**Point defects in crystals that contain cobalt and their density of states near the Fermi level and maximum atomic spin moment**

The following table gathers calculated density of states near the Fermi level and maximum atomic spin moment for 14 point defects in crystals that contain cobalt. The calculations were performed in GPAW at the PBE level. The calculations start from structures that had been relaxed with PBEsol.

\begin{tabular}{lrrrr}
\hline
crystal & crystal structure & defect & DOS within 0.4 eV of the Fermi level (states/eV per atom) & max. spin moment of an atom (μB) \\
\hline
Fe9Co7 & Pm-3m & 11.1\% Ru & 0.8 & 2.759 \\
CoCuPt & P3m1 & 25\% Ag & 0.9 & 1.777 \\
Co3Ir & P-6m2 & Co-on-Ir antisite, cell of 36 atoms & 1.1 & 1.699 \\
CoCu3 & Cmcm & 16.7\% Au & 0.7 & 1.645 \\
Co3Ag3Sb2 & P4mm & 25\% Sn & 0.9 & 1.579 \\
YCo5 & P6/mmm & 10\% Zn & 1.3 & 1.487 \\
Co4WMo & F-43m & Co-on-Mo antisite, cell of 24 atoms & 1.5 & 1.249 \\
Co2AuSn & P-6m2 & 12.5\% Pd & 1.1 & 1.190 \\
CoRuSi & P-62m & 16.7\% Ni & 1.1 & 1.053 \\
Co2Ge & Pnma & 25\% As & 1.0 & 0.591 \\
ZrCoH3 & Cmcm & 25\% Ni & 0.4 & 0.579 \\
Co3RuSi4 & R3 & 25\% Al & 0.6 & 0.484 \\
TiTa2NbCo8 & P3m1 & 12.5\% Al & 1.3 & 0.382 \\
Co3Sn2S2 & R-3m & Ge-doped, cell of 28 atoms & 0.6 & 0.213 \\
\hline
\end{tabular}

The density of states near the Fermi level is highest for the Co-on-Mo antisite in Co4WMo, with 1.5 states/eV per atom, and lowest for ZrCoH3 with 25% Ni, with 0.4 states/eV per atom. Knowing the density of states near the Fermi level of a crystal in this set would tell one little about its maximum atomic spin moment.